VASP calculations at the PBE+D3(BJ) level supplied the mean nearest-neighbour distance and formation energy of the 16 crystals that contain sulfur collected here.

| crystal | mean nearest-neighbour distance (Å) | formation energy (eV/atom) |
|---|---|---|
| Hf4Te3SeS4 (Cm) | 2.62 | -1.3032 |
| P2SeS2 (Cm) | 2.25 | -0.0819 |
| Pt3Se4S2 (Cm) | 2.46 | -0.3986 |
| Hf3Ta2Se4S6 (P3m1) | 2.54 | -1.2943 |
| TiSn3Se5S3 (Pm) | 2.59 | -0.5812 |
| TiSn2Se5S (Cm) | 2.60 | -0.5874 |
| Tl8TeSe4S3 (P3m1) | 2.73 | -0.1237 |
| ZrHf3Te4Se2S2 (Cm) | 2.67 | -1.1560 |
| VSnSe3S (Cm) | 2.46 | -0.4956 |
| MoSnS4 (P-6m2) | 2.50 | -0.5166 |
| Ga3In9Te5Se6S (P31m) | 2.66 | -0.3691 |
| Mo4Se5S3 (P3m1) | 2.48 | -0.7916 |
| Mo2SeS3 (Cm) | 2.42 | -0.9240 |
| ReWSeS3 (Cm) | 2.41 | -0.5803 |
| Sb4Te3S3 (R3m) | 2.87 | -0.2426 |
| PtGeSe2S2 (P3m1) | 2.47 | -0.2975 |

Knowing the formation energy of a crystal here says little about its mean nearest-neighbour distance. Across the table, mean nearest-neighbour distances run from 2.25 Å for P2SeS2 to 2.87 Å for Sb4Te3S3.